The table lists distance to the site's neighbours and density of states near the Fermi level for 14 point defects in crystals that contain carbon, calculated with LDA in GPAW 26.7.0.

```
crystal    crystal structure                                            defect  mean distance to neighbours (Å)  DOS within 0.4 eV of the Fermi level (states/eV per atom)
Al3InC3                P-6m2                        Pb-doped, cell of 28 atoms                           2.1380                                                      0.273
GaMo2C              P6_3/mmc  25% B, −0.75% biaxial strain in the (0001) plane                           2.1264                                                      0.563
Cr2GaC              P6_3/mmc                                             25% N                           1.9080                                                      0.924
Si3Ge2C                I-4m2                                            25% Sb                           2.5019                                                      0.217
Ta2Mo3C5               P-6m2                                             20% O                           2.2212                                                      0.445
HfMoCO                  P3m1                                            25% Nb                           2.2632                                                      0.404
Si6Ge5C                   Cm                        Al-doped, cell of 36 atoms                           2.3913                                                      0.117
Ga2Mo2C             P6_3/mmc                                             25% V                           1.9993                                                      0.452
TaMoC2                 P-6m2                        Mn-doped, cell of 36 atoms                           2.1655                                                      0.422
WMoC2                  P-3m1                                          11.1% In                           2.3019                                                      0.332
ScTaC2                  Pmmn                                             25% B                           2.2846                                                      0.273
TiTa2NbC4               Cmmm                                            25% Ge                           2.4641                                                      0.402
Y2C2IBr                    –                  S-doped, sheet, cell of 24 atoms                           2.6177                                                      0.239
MoSiC2                P6_3mc                                            25% Nb                           2.0478                                                      0.437
```

Across the table, distances to the site's neighbours and densities of states near the Fermi level mostly move in opposite directions. Exceptions exist, among them HfMoCO with 25% Nb and Pb-doped Al3InC3. The distance to the site's neighbours of HfMoCO with 25% Nb is larger (2.2632 Å versus 2.1380 Å), while its density of states near the Fermi level is higher (0.404 states/eV per atom versus 0.273 states/eV per atom). Of the crystals listed, 3 contain gallium. Their mean density of states near the Fermi level is 0.646 states/eV per atom, that of the others 0.324 states/eV per atom.